Each row of the table corresponds to one of 13 crystals of space group R3m that contain selenium and gives its Young's modulus, bulk modulus and formation energy. The values were calculated with PBEsol using Quantum ESPRESSO.

| crystal | Young's modulus (GPa) | bulk modulus (GPa) | formation energy (eV/atom) |
|---|---|---|---|
| ZnAlAsSe | 88 | 68.39 | -0.5489 |
| GeSe | 85 | 49.14 | -0.2467 |
| AlCdSbSe | 59 | 52.20 | -0.3727 |
| ZnCdSe2 | 54 | 57.23 | -0.5859 |
| LiCoSeO | 53 | 52.62 | -0.9743 |
| ZnCdTeSe | 47 | 48.56 | -0.4189 |
| NbAu3Te3Se | 45 | 32.41 | -0.2119 |
| ZnHgTeSe | 44 | 48.38 | -0.2747 |
| MgCdSe2 | 41 | 49.44 | -0.8809 |
| Cd2TeSe | 39 | 45.96 | -0.4448 |
| Cd4Te2SeS | 39 | 47.71 | -0.4449 |
| MgHgSe2 | 39 | 48.92 | -0.6903 |
| CsKPt4Se6 | 35 | 27.27 | -0.6294 |

A higher Young's modulus mostly goes together with a higher bulk modulus in this set, with some exceptions. One departure from this trend is NbAu3Te3Se: its Young's modulus of 45 GPa is higher than that of MgHgSe2 (39 GPa), yet its bulk modulus, 32.41 GPa, is lower than the 48.92 GPa of MgHgSe2. The 4 crystals that contain zinc have a mean bulk modulus of 55.64 GPa, compared with 45.07 GPa for the rest. Of all entries, ZnAlAsSe has the highest bulk modulus, at 68.39 GPa, while CsKPt4Se6 has the lowest bulk modulus, at 27.27 GPa.